## Density of states near the Fermi level, elastic constant C11 and shear modulus for a set of crystals that contain nickel

The table lists the density of states near the Fermi level, elastic constant C11 and shear modulus of 17 crystals that contain nickel, calculated with PBEsol in GPAW.

```
crystal                DOS within 0.2 eV of the Fermi level (states/eV per atom)  C11 (GPa)  shear modulus (GPa)
BeFeNiSi (F-43m)                                                           0.492     340.08                118.8
HfNi2 (cubic Laves)                                                        0.646     308.39                 93.0
Ni3Pd (Cu3Au type)                                                         1.585     297.48                 94.2
Al2NiRu (Heusler)                                                          0.400     273.09                 91.0
Al2GaNi2 (P3m1)                                                            0.266     264.71                 91.1
SrNiO2 (P4/mmm)                                                            0.703     251.40                 72.6
TiAlNi2 (Heusler)                                                          0.852     235.18                 71.7
AlNi (CsCl type)                                                           0.414     223.94                 78.2
NiRuSi4 (P4/mmm)                                                           0.356     213.47                 44.5
AlGaNi2 (Heusler)                                                          0.424     211.70                 62.5
MnNiSb (half-Heusler)                                                      0.246     196.73                 56.2
NiCuSi (half-Heusler)                                                      0.484     190.93                 19.9
NiSiGe (half-Heusler)                                                      0.332     182.44                 42.3
NiGe (CsCl type)                                                           0.492     181.00                 16.7
InNi (CsCl type)                                                           0.452     170.43                 45.1
InNiSn (half-Heusler)                                                      0.362     161.50                 44.3
ZnNi2Pb (Heusler)                                                          0.537     143.01                 19.1
```

The data show a general trend of shear modulus rising with elastic constant C11. For NiCuSi and InNi the trend does not hold: NiCuSi has the higher elastic constant C11 (190.93 GPa, 170.43 GPa for InNi), and its shear modulus of 19.9 GPa is lower than the 45.1 GPa of InNi.